## Crystals of space group I-4: calculated volume per atom and elastic constant C13

For 9 crystals of space group I-4 we calculated the volume per atom and elastic constant C13 with r2SCAN, using GPAW 26.7.0. The results are collected in the table below.

```
crystal     volume per atom (Å³)  C13 (GPa)
Al4SeC2S                    15.9         87
Be2GeSnP4                   18.7         54
Be2SiGeAs4                  19.4         51
Li2ZnSiS4                   19.4         42
ZnAg2SiS4                   20.8         59
In4SeC2S                    21.3         68
In2CdS4                     26.0         27
GaAuHg2Te4                  32.7         40
In2CdTe4                    36.1         21
```

Sorting by elastic constant C13 and by volume per atom gives broadly opposite orders, since crystals with a higher elastic constant C13 tend to have a smaller volume per atom. When In4SeC2S and Be2SiGeAs4 are compared, the tendency is reversed: In4SeC2S has the higher elastic constant C13, 68 GPa against 51 GPa, yet its volume per atom is larger, 21.3 Å³ against 19.4 Å³. For the 3 crystals that contain indium, the mean volume per atom comes to 27.8 Å³. For all others it comes to 21.1 Å³.